**Calculated density and volume per atom of crystals that contain silicon**

Calculated with revPBE in VASP, the density and volume per atom of 10 crystals that contain silicon are set out below. The mean atomic mass is not a calculated result but follows from the formula.

| crystal | structure | density (g/cm³) | mean atomic mass (u) | volume per atom (Å³) |
|---|---|---|---|---|
| ZrSi3Ge2N8 | R-3m | 5.07 | 31 | 10.118 |
| SnSiO4 | P2_1/c | 5.67 | 35 | 10.293 |
| SiC | P6_3mc | 3.14 | 20 | 10.593 |
| Zr3Si3N8 | R-3m | 4.97 | 34 | 11.211 |
| Si5C3 | P-43m | 2.86 | 22 | 12.828 |
| Si2Ge3C3 | R3m | 4.52 | 39 | 14.225 |
| ZrSi5Ge3C3 | Pm | 4.22 | 40 | 15.937 |
| Si3Ge | P2/m | 3.03 | 39 | 21.512 |
| SiGe | wurtzite | 3.73 | 50 | 22.441 |
| SiGe | zinc blende | 3.72 | 50 | 22.464 |

Crystals with a higher mean atomic mass tend to have a larger volume per atom as well. The tendency does not hold for SnSiO4 and Si5C3. Here the crystal with the higher mean atomic mass, SnSiO4 (35 u against 22 u), has the smaller volume per atom (10.293 Å³ against 12.828 Å³).